Debye temperature, lattice parameter a and density of states near the Fermi level across crystals with the fcc structure

The numbers below are calculated, not measured. They give Debye temperature, lattice parameter a and density of states near the Fermi level for 6 crystals with the fcc structure, from revPBE runs in SIESTA 5.4.2.

<table>
<tr><th>crystal</th><th>elastic Debye temperature (K)</th><th>a (Å)</th><th>DOS within 0.2 eV of the Fermi level (states/eV per atom)</th></tr>
<tr><td>Au</td><td>143.2</td><td>4.21</td><td>0.289</td></tr>
<tr><td>Ag</td><td>204.4</td><td>4.21</td><td>0.276</td></tr>
<tr><td>Pt</td><td>208.5</td><td>3.98</td><td>1.929</td></tr>
<tr><td>Cu</td><td>332.3</td><td>3.66</td><td>0.299</td></tr>
<tr><td>Co</td><td>466.2</td><td>3.55</td><td>1.183</td></tr>
<tr><td>Ni</td><td>441.7</td><td>3.55</td><td>1.742</td></tr>
</table>

Crystals with a larger lattice parameter a mostly have a lower Debye temperature. It's a tendency, not a rule. Co has the highest Debye temperature, at 466.2 K. Au has the lowest, at 143.2 K.